The mean nearest-neighbour distance and surface energy of 9 films that contain molybdenum were calculated with PET-OMat-S. The program was UPET. The results are in the table.

```
crystal         crystal structure    film  mean nearest-neighbour distance (Å)  surface energy (J/m²)
InMoO4(010)                  Cmmm  13.6 Å                                 2.01                   0.54
MoP(11-20)                WC type   6.5 Å                                 2.41                   2.27
CoMoGe2(100)                 P2_1  14.5 Å                                 2.45                   1.59
WMo(100)                     Cmmm   9.4 Å                                 2.65                   3.53
W3Mo(010)                    Cmmm   8.9 Å                                 2.68                   3.09
RhMo(11-20)               WC type   8.2 Å                                 2.62                   2.52
TaMoCN(11-20)                P3m1   8.8 Å                                 2.10                   2.13
CrMo3N4(10-10)              P-3m1   7.4 Å                                 2.08                   1.71
W3Mo2(001)                   C2/m  14.9 Å                                 2.68                   3.20
```

As a rule, the surface energy is higher in the crystals whose mean nearest-neighbour distance is larger. The rule is not strict. The trend has exceptions. One is CoMoGe2(100). Its mean nearest-neighbour distance is 2.45 Å, above the 2.10 Å of TaMoCN(11-20). But its surface energy, 1.59 J/m², is lower than the 2.13 J/m² of TaMoCN(11-20).